## Table of density, formation energy and mean nearest-neighbour distance for crystals that contain tellurium

The density, formation energy and mean nearest-neighbour distance in the following table are calculated values. They were obtained with PET-OMat-S+D3(BJ) in UPET 0.3.1 for 9 crystals that contain tellurium. The column with the mean atomic mass was not calculated in the simulations but taken from the formula of each crystal.

| crystal | density (g/cm³) | formation energy (eV/atom) | mean atomic mass (u) | mean nearest-neighbour distance (Å) |
|---|---|---|---|---|
| Sc2BiSbTe2Se4 (Cm) | 6.226 | -0.94 | 99.2 | 2.79 |
| Cd5PbTeS5 (Cm) | 5.320 | -0.55 | 88.1 | 2.58 |
| In4Te3S3 (Cm) | 5.734 | -0.43 | 93.8 | 2.62 |
| InAgTeS (I2_12_12_1) | 5.596 | -0.32 | 95.6 | 2.59 |
| Bi2Sb2Te3S3 (Cm) | 6.593 | -0.26 | 114.0 | 2.81 |
| BiSbTe2S (Cm) | 6.894 | -0.22 | 123.6 | 2.90 |
| BiSb3Te6 (R3m) | 6.863 | -0.15 | 134.0 | 3.05 |
| As2Te2S (R-3m) | 5.853 | -0.09 | 87.4 | 2.75 |
| HgPbTe2 (P-4m2) | 6.689 | -0.06 | 165.7 | 2.93 |

As a tendency, a crystal with a higher density also has a larger mean nearest-neighbour distance. Not every pair fits. Take BiSbTe2S (density 6.894 g/cm³, mean nearest-neighbour distance 2.90 Å) and BiSb3Te6 (density 6.863 g/cm³, mean nearest-neighbour distance 3.05 Å): BiSbTe2S has the higher density, yet its mean nearest-neighbour distance is smaller. Of all crystals in the table, BiSb3Te6 has the largest mean nearest-neighbour distance (3.05 Å), and Cd5PbTeS5 has the smallest mean nearest-neighbour distance (2.58 Å).